Results for crystals of space group P4/mmm: maximum atomic spin moment and volume per atom

The table lists the maximum atomic spin moment and volume per atom of 19 crystals of space group P4/mmm, calculated with PBEsol in VASP 6.6.1. Unlike the other columns, the mean atomic mass follows from the formula alone.

```
crystal      max. spin moment of an atom (μB)  volume per atom (Å³)  mean atomic mass (u)
FePt6Si                                  3.30                14.347                 156.8
CrFePt2                                  2.77                13.457                 124.5
FePd6Sb                                  3.35                14.937                 102.0
Zn2CrAu                                  3.12                14.610                  94.9
FeNi5Pt2                                 2.89                11.774                  92.4
Co2NiCu4Ir                               1.61                11.379                  77.9
Fe5Co3Pd2                                2.98                11.897                  66.9
Fe2CoNi4Pd                               2.85                11.197                  64.0
Fe5Co4Pd                                 2.81                11.421                  62.1
Co2Cu                                    1.73                13.023                  60.5
MnAlCo2                                  2.82                11.142                  49.9
Ca2IrSnO6                                0.28                12.454                  48.7
Ca2RuPbO6                                1.58                13.356                  48.4
MnFe3N                                   2.96                10.273                  47.3
La2ScVO6                                 1.52                12.294                  47.0
SrMnO2                                   2.63                12.959                  43.6
ZrVAl6                                   1.30                15.826                  38.0
Ti2Al8NiCu                               0.20                17.985                  36.2
Mg14CoCuO16                              2.32                 9.297                  22.5
```

Ranked by maximum atomic spin moment, the crystals largely follow the same ranking in mean atomic mass, but the match is not exact. One exception is MnFe3N compared with Co2NiCu4Ir. Its maximum atomic spin moment of 2.96 μB exceeds the 1.61 μB of Co2NiCu4Ir, while its mean atomic mass of 47.3 u is lower than the 77.9 u of Co2NiCu4Ir. A further case concerns Mg14CoCuO16 and Ca2IrSnO6. Here Mg14CoCuO16 has the larger maximum atomic spin moment, 2.32 μB against 0.28 μB for Ca2IrSnO6, and its mean atomic mass (22.5 u) is still lower than that of Ca2IrSnO6 (48.7 u). A close match in maximum atomic spin moment (2.77 μB for CrFePt2, 2.81 μB for Fe5Co4Pd) does not carry over to mean atomic mass, which is 124.5 u for CrFePt2 and 62.1 u for Fe5Co4Pd.